This table covers 10 crystals of space group C2/m that contain oxygen and gives maximum zone-centre phonon frequency without LO shift, longitudinal speed of sound and Young's modulus for each. The values come from PBE calculations run in VASP 6.6.1.

\begin{tabular}{lrrr}
\hline
crystal & max. phonon at Γ, no LO shift (cm⁻¹) & longitudinal speed of sound (km/s) & Young's modulus (GPa) \\
\hline
LiPbIO & 568.72 & 2.224 & 20.94 \\
InCu7O4 & 626.40 & 3.947 & 23.03 \\
MgHfO3 & 763.92 & 4.816 & 102.07 \\
AlInCu2O4 & 680.31 & 6.086 & 139.76 \\
NaNiO2 & 557.76 & 6.455 & 157.54 \\
Mg4ZrSiO8 & 704.40 & 8.090 & 190.15 \\
Mg4HfSiO8 & 716.94 & 7.274 & 194.64 \\
Sr2ScTaO6 & 800.60 & 6.415 & 197.04 \\
Mg3Zn2O5 & 540.79 & 7.592 & 225.44 \\
Zr3GeO8 & 752.03 & 7.728 & 245.79 \\
\hline
\end{tabular}

Young's modulus and longitudinal speed of sound go together, as a rule. A higher Young's modulus mostly comes with a higher longitudinal speed of sound. One exception is Sr2ScTaO6. Its Young's modulus is higher than that of Mg4ZrSiO8, 197.04 GPa against 190.15 GPa. Yet its longitudinal speed of sound is lower, 6.415 km/s against 8.090 km/s.